Using PBE+rVV10L in VASP 6.6.1, we calculated the band gap and formation energy of 17 crystals of space group P3m1, and the results are collected in the table below.

| crystal | band gap (eV) | formation energy (eV/atom) |
|---|---|---|
| W2TeSe3 | 0.890 | −0.4009 |
| Si5Ge | 0.496 | 0.0146 |
| Si5Sn | 0.000 | 0.1137 |
| PtSnSe4 | 0.000 | −0.3616 |
| Re2SeS3 | 0.000 | −0.2727 |
| YScInN3 | 1.165 | −1.1745 |
| WMoTe2Se2 | 0.734 | −0.3612 |
| Hg2TeSe | 0.000 | −0.1214 |
| PtSnS4 | 0.850 | −0.4439 |
| ScGe2SbSe5 | 0.643 | −0.6460 |
| PtTeO | 0.000 | −0.2877 |
| Mo2Te3Se | 0.608 | −0.3480 |
| W2SeS3 | 1.007 | −0.7984 |
| Mo2SeS3 | 0.861 | −0.8878 |
| Bi2SbSe3 | 0.000 | −0.2982 |
| Mo2TeSe3 | 0.727 | −0.5542 |
| YGaInN3 | 1.036 | −0.5039 |

Of all the crystals here, Si5Sn has the highest formation energy, at 0.1137 eV/atom, and YScInN3 the lowest formation energy, at −1.1745 eV/atom. Where the formation energy is higher, the band gap is usually smaller. The comparison of W2TeSe3 with ScGe2SbSe5 goes against the trend. With −0.4009 eV/atom to −0.6460 eV/atom, W2TeSe3 has the higher formation energy, but with 0.890 eV to 0.643 eV, its band gap is the larger of the two. The formation energy of PtSnSe4 (−0.3616 eV/atom) is close to that of WMoTe2Se2 (−0.3612 eV/atom), but the band gap is not: 0.000 eV for PtSnSe4, 0.734 eV for WMoTe2Se2.

These results do not reveal whether each crystal can be produced in practice. A few of them exist only on paper.